The gap between filled and empty levels and maximum atomic spin moment of point defects in crystals that contain mercury

Calculations with r2SCAN+rVV10, run in the unnamed plane-wave code, supply the gap between filled and empty levels and maximum atomic spin moment of the 9 point defects in crystals that contain mercury in the table.

```json
[
  {"crystal": "HgSe", "crystal structure": "P3_221", "defect": "Mn-doped, cell of 24 atoms", "gap between filled and empty levels (eV)": 0.77, "max. spin moment of an atom (μB)": 4.44},
  {"crystal": "Zn3Hg2Se5", "crystal structure": "R3m", "defect": "Fe-doped, cell of 30 atoms", "gap between filled and empty levels (eV)": 0.00, "max. spin moment of an atom (μB)": 3.44},
  {"crystal": "ZnHgSn2Sb4", "crystal structure": "I-4", "defect": "Fe-doped, cell of 32 atoms", "gap between filled and empty levels (eV)": 0.00, "max. spin moment of an atom (μB)": 3.40},
  {"crystal": "HgO", "crystal structure": "P3_221", "defect": "Co-doped, cell of 24 atoms", "gap between filled and empty levels (eV)": 0.05, "max. spin moment of an atom (μB)": 2.49},
  {"crystal": "HgTe", "crystal structure": "zinc blende", "defect": "Co-doped, cell of 32 atoms", "gap between filled and empty levels (eV)": 0.00, "max. spin moment of an atom (μB)": 2.30},
  {"crystal": "HgS", "crystal structure": "zinc blende", "defect": "Pd-doped, cell of 32 atoms", "gap between filled and empty levels (eV)": 0.00, "max. spin moment of an atom (μB)": 0.81},
  {"crystal": "HgCN2", "crystal structure": "P2_1/c", "defect": "Cu-doped, cell of 32 atoms", "gap between filled and empty levels (eV)": 0.69, "max. spin moment of an atom (μB)": 0.57},
  {"crystal": "Cd5HgSe5S", "crystal structure": "R3", "defect": "Sb-doped, cell of 48 atoms", "gap between filled and empty levels (eV)": 0.30, "max. spin moment of an atom (μB)": 0.31},
  {"crystal": "Tl2HgSiTe4", "crystal structure": "I-42m", "defect": "H interstitial, cell of 33 atoms", "gap between filled and empty levels (eV)": 0.00, "max. spin moment of an atom (μB)": 0.16}
]
```

Of all entries, Mn-doped HgSe shows the largest maximum atomic spin moment (4.44 μB), while the H interstitial in Tl2HgSiTe4 shows the smallest (0.16 μB). In this set, the maximum atomic spin moment does not follow the gap between filled and empty levels in any recognizable way.